Overview of the calculated gap between filled and empty levels and maximum atomic spin moment of point defects in crystals that contain magnesium

For 8 point defects in crystals that contain magnesium, the gap between filled and empty levels and maximum atomic spin moment were calculated with PBEsol+SOC. The calculations were performed with VASP, and the results are collected in the table. The crystal structures were relaxed beforehand with r2SCAN.

```
crystal   crystal structure                             defect  gap between filled and empty levels (eV)  max. spin moment of an atom (μB)
MgO2                   Pa-3         Br-doped, cell of 48 atoms                                     1.084                              0.47
MgO               rock salt         Au-doped, cell of 32 atoms                                     0.455                              0.49
MgTa2O6            P4_2/mnm         Cu-doped, cell of 36 atoms                                     0.214                              0.61
Mg6NiO8               Fm-3m  Mg interstitial, cell of 31 atoms                                     0.141                              0.78
MgSe            zinc blende         Ni-doped, cell of 54 atoms                                     0.000                              1.24
Mg4NiO5                C2/m         Ga-doped, cell of 50 atoms                                     0.000                              1.42
MgMnTeO6               P312  Mn interstitial, cell of 28 atoms                                     0.000                              2.57
MgTe               wurtzite         Mo-doped, cell of 48 atoms                                     0.153                              2.90
```

The gaps between filled and empty levels and maximum atomic spin moments in the table are broadly anticorrelated: crystals with a larger gap between filled and empty levels mostly show a smaller maximum atomic spin moment. One deviation from the trend is found when Mo-doped MgTe is compared with Ni-doped MgSe: with a larger gap between filled and empty levels (0.153 eV against 0.000 eV), Mo-doped MgTe nevertheless has a maximum atomic spin moment that is larger (2.90 μB against 1.24 μB).